### Table of densities of states near the Fermi level for crystals of three elements

Below are 14 crystals of three elements. The densities of states near the Fermi level in the table come from PBEsol calculations run in GPAW 26.7.0. The crystal structures were relaxed with r2SCAN beforehand, and these calculations use those geometries. The mean atomic mass is not a calculated result. It follows directly from the chemical formula.

| crystal | DOS within 0.2 eV of the Fermi level (states/eV per atom) | mean atomic mass (u) |
|---|---|---|
| In2BiAs (P-4m2) | 0.434 | 128 |
| Cd2TeSe (P4/nmm) | 0.343 | 108 |
| In2TeS (R-3m) | 0.499 | 97 |
| CuRh2Sn (Heusler) | 0.398 | 97 |
| Mg2PtSn (P6_3/mmc) | 0.203 | 91 |
| PdPtSi2 (Pmn2_1) | 0.238 | 89 |
| ZrTa3C4 (Pmmm) | 0.321 | 85 |
| Cu3SbSe4 (I-42m) | 0.328 | 79 |
| TiPtSi2 (Pmma) | 0.521 | 75 |
| HfNbC2 (P4/mmm) | 0.304 | 74 |
| TiTaAl4 (Amm2) | 0.421 | 56 |
| K2WCl6 (Fm-3m) | 1.107 | 53 |
| WMoO5 (I4mm) | 0.382 | 51 |
| ScWO4 (Cmmm) | 0.378 | 49 |

The density of states near the Fermi level ranges from 0.203 states/eV per atom for Mg2PtSn up to 1.107 states/eV per atom for K2WCl6. For this set, knowing the mean atomic mass tells you little about the density of states near the Fermi level. The mean density of states near the Fermi level is 0.622 states/eV per atom among the 3 crystals that contain tungsten and 0.365 states/eV per atom among the others.